**Minimum direct gap and effective electron mass for a set of sheets that contain sulfur**

We calculated the minimum direct gap and effective electron mass of 9 sheets that contain sulfur. The method was GLLB-SC, and the program was GPAW. The atomic positions and cells had been relaxed with r2SCAN+D3(BJ) before these runs.

| crystal | form | minimum direct gap (eV) | electron mass (mₑ) |
|---|---|---|---|
| GaS | 4 layers | 3.26 | 0.50 |
| HfS2 | 2 layers | 3.18 | 0.48 |
| Ga2SeS | 2 layers | 3.07 | 0.47 |
| ZrS2 | 3 layers | 2.91 | 0.57 |
| Ga4Se3S | 2 layers | 2.81 | 0.25 |
| ZrHfTiS6 | single layer | 2.09 | 0.59 |
| WMoTe2S2 | single layer | 1.86 | 0.47 |
| SnSeS | 3 layers | 1.78 | 0.37 |
| TiPt2Se4S2 | 2 layers | 0.88 | 1.00 |

We see no clear link between the minimum direct gap and the effective electron mass in these data. GaS has the largest minimum direct gap in the table, 3.26 eV. TiPt2Se4S2 has the smallest, 0.88 eV. The minimum direct gap averages 3.05 eV over the 3 crystals that contain gallium. Over the other crystals it averages 2.12 eV.